The table below lists the basal-plane thermal expansion coefficient at 300 K, Young's modulus and elastic constant C11 of 11 crystals of space group R-3m, all calculated with PET-OMAD-S in UPET 0.3.1.

<table>
<tr><th>crystal</th><th>basal-plane thermal expansion coefficient at 300 K (×10⁻⁶/K)</th><th>Young's modulus (GPa)</th><th>C11 (GPa)</th></tr>
<tr><td>TiTaC2</td><td>7</td><td>405.65</td><td>472.8</td></tr>
<tr><td>LiCoO2</td><td>10</td><td>225.00</td><td>379.8</td></tr>
<tr><td>YScIn2N4</td><td>9</td><td>228.67</td><td>331.1</td></tr>
<tr><td>NaScO2</td><td>12</td><td>176.89</td><td>268.2</td></tr>
<tr><td>LiRhO2</td><td>16</td><td>127.54</td><td>245.0</td></tr>
<tr><td>KLaO2</td><td>14</td><td>169.08</td><td>207.6</td></tr>
<tr><td>NaScS2</td><td>17</td><td>86.29</td><td>116.0</td></tr>
<tr><td>NaInS2</td><td>19</td><td>72.95</td><td>101.4</td></tr>
<tr><td>Li3Ga2</td><td>29</td><td>72.46</td><td>98.2</td></tr>
<tr><td>NaScSe2</td><td>17</td><td>68.66</td><td>92.1</td></tr>
<tr><td>K4CdP2</td><td>33</td><td>20.24</td><td>29.1</td></tr>
</table>

- The basal-plane thermal expansion coefficient at 300 K and the Young's modulus tend to move in opposite directions: a larger basal-plane thermal expansion coefficient at 300 K mostly goes with a lower Young's modulus.
- Compare NaInS2 with NaScSe2. The basal-plane thermal expansion coefficient at 300 K is 19 ×10⁻⁶/K for NaInS2 and 17 ×10⁻⁶/K for NaScSe2, so NaInS2 has the larger basal-plane thermal expansion coefficient at 300 K, but its Young's modulus is higher: 72.95 GPa against 68.66 GPa.
- Of the crystals listed, K4CdP2 has the largest basal-plane thermal expansion coefficient at 300 K (33 ×10⁻⁶/K) and TiTaC2 the smallest (7 ×10⁻⁶/K).